For 9 crystals that contain oxygen, the table gives the elastic constant C11 and transverse speed of sound as calculated with PBEsol. The calculations were run in SIESTA.

```
crystal                    C11 (GPa)  transverse speed of sound (km/s)
La3SnO (Pm-3m)                 136.8                             2.322
In2CO (P-6m2)                  164.8                             2.489
ZnIn2O4 (spinel)               207.5                             2.934
Ga2CO (P-6m2)                  237.4                             3.385
NiO (rock salt)                273.6                             2.609
AlGaIn2O6 (P-6m2)              274.4                             3.610
KRu2BiO6 (P4/mmm)              303.9                             3.255
Cs2TaNbO6 (Fm-3m)              376.6                             4.072
SrHfO3 (cubic perovskite)      376.8                             3.763
```

The lowest transverse speed of sound belongs to La3SnO, at 2.322 km/s. The highest belongs to Cs2TaNbO6, at 4.072 km/s. Crystals with a higher transverse speed of sound mostly have a higher elastic constant C11 as well. ZnIn2O4 and NiO go against this. The transverse speed of sound of ZnIn2O4 is higher (2.934 km/s against 2.609 km/s), but its elastic constant C11 is lower than that of NiO (207.5 GPa against 273.6 GPa).